Calculated surface energy and mean nearest-neighbour distance of films with (11-20) faces

For 9 films with (11-20) faces, we calculated the surface energy and mean nearest-neighbour distance with PET-OMat-S as implemented in UPET.

| crystal | crystal structure | film | surface energy (J/m²) | mean nearest-neighbour distance (Å) |
|---|---|---|---|---|
| BaSnF6(11-20) | R-3 | 11.4 Å | 0.181 | 2.0992 |
| GaIn2Sb3(11-20) | P3m1 | 6.8 Å | 0.369 | 2.7782 |
| Ga2In3As3P2(11-20) | R3m | 4.1 Å | 0.391 | 2.4562 |
| In3SbAs2(11-20) | P3m1 | 6.6 Å | 0.407 | 2.7055 |
| WMoSb2(11-20) | P-6m2 | 5.4 Å | 0.491 | 2.6077 |
| In5As4P(11-20) | R3m | 6.4 Å | 0.494 | 2.6378 |
| YbTlSeS(11-20) | R3m | 8.4 Å | 0.508 | 2.7129 |
| TiAl3Cu(11-20) | P3m1 | 4.2 Å | 1.219 | 2.5937 |
| ZrTiN2(11-20) | P-6m2 | 9.1 Å | 2.058 | 2.0958 |

Across the table, the surface energy spans from 0.181 J/m² for BaSnF6(11-20) up to 2.058 J/m² for ZrTiN2(11-20). No consistent trend connects the surface energy with the mean nearest-neighbour distance in this table.